Computed mean nearest-neighbour distance and minimum optical phonon frequency for crystals of space group I-4m2 that contain germanium

For 12 crystals of space group I-4m2 that contain germanium, the mean nearest-neighbour distance and minimum optical phonon frequency were calculated with r2SCAN in the unnamed plane-wave code and are given in the table.

| crystal | mean nearest-neighbour distance (Å) | min. optical phonon at Γ (cm⁻¹) |
|---|---|---|
| Ti2SiGeO8 | 1.7255 | 134.33 |
| SiGeSn2O8 | 1.7513 | 114.77 |
| LuNbSiGeO8 | 1.7562 | 109.68 |
| TiGeO4 | 1.8937 | 195.36 |
| ZrGeO4 | 1.9232 | 155.32 |
| Si2Ge3C | 2.2382 | 100.49 |
| Ge4C | 2.2449 | 66.52 |
| HfSi4Ge5 | 2.4295 | 13.25 |
| SiGe4 | 2.4296 | 69.04 |
| Si4Ge5Sn | 2.4327 | 58.37 |
| Si2Ge3Pb | 2.4717 | 48.44 |
| Ge4Sn | 2.5256 | 49.85 |

The minimum optical phonon frequency ranges from 13.25 cm⁻¹ for HfSi4Ge5 to 195.36 cm⁻¹ for TiGeO4. As a tendency, the mean nearest-neighbour distance and the minimum optical phonon frequency move in opposite directions. An exception appears when TiGeO4 is compared with Ti2SiGeO8. With a mean nearest-neighbour distance of 1.8937 Å against 1.7255 Å, TiGeO4 has the larger mean nearest-neighbour distance, while its minimum optical phonon frequency (195.36 cm⁻¹) is higher than that of Ti2SiGeO8 (134.33 cm⁻¹). The tendency likewise fails for ZrGeO4 and SiGeSn2O8. With 1.9232 Å, ZrGeO4 exceeds SiGeSn2O8 (1.7513 Å) in mean nearest-neighbour distance, yet the minimum optical phonon frequency of ZrGeO4 (155.32 cm⁻¹) is higher than that of SiGeSn2O8 (114.77 cm⁻¹). Crystals that contain oxygen, 5 in number, have a mean minimum optical phonon frequency of 141.89 cm⁻¹, while the rest average 57.99 cm⁻¹.